## Densities across crystals of space group P4/mmm

Ran 15 crystals of space group P4/mmm in Quantum ESPRESSO 7.5 with PBE. The table lists the resulting densities. Not computed: mean atomic mass. It is fixed by the formula.

```
crystal	mean atomic mass (u)	density (g/cm³)
FePt	125.5	14.88
Ta2NbRu3	126.3	13.02
TiWN2	64.9	10.87
LaSn2Pb	145.9	8.36
Sr2RuBiO6	58.1	6.53
LiAlPb2O6	54.4	6.23
NaTi2BiO6	42.4	5.93
Ag2BrCl	82.8	5.84
MnCrSe2	66.2	5.70
La2PS	85.2	5.33
NiRuSi4	45.4	5.28
CoNi2RuSi8	41.8	5.08
Cs2NaScF6	44.8	4.01
Mg2SeS	39.9	3.42
NaP	27.0	2.52
```

Most crystals here follow one pattern. The higher the density, the higher the mean atomic mass. A few break it. Sr2RuBiO6 and La2PS go against this. Density: 6.53 g/cm³ for Sr2RuBiO6, 5.33 g/cm³ for La2PS. Mean atomic mass: 58.1 u for Sr2RuBiO6, 85.2 u for La2PS. So Sr2RuBiO6 has the higher density but the lower mean atomic mass. Volume per atom: 26.6 Å³ for La2PS, 14.8 Å³ for Sr2RuBiO6. Density is mean atomic mass over volume per atom. So La2PS is less dense than Sr2RuBiO6, although its atoms are heavier. The density of FePt is the highest here, 14.88 g/cm³. That of NaP is the lowest, 2.52 g/cm³.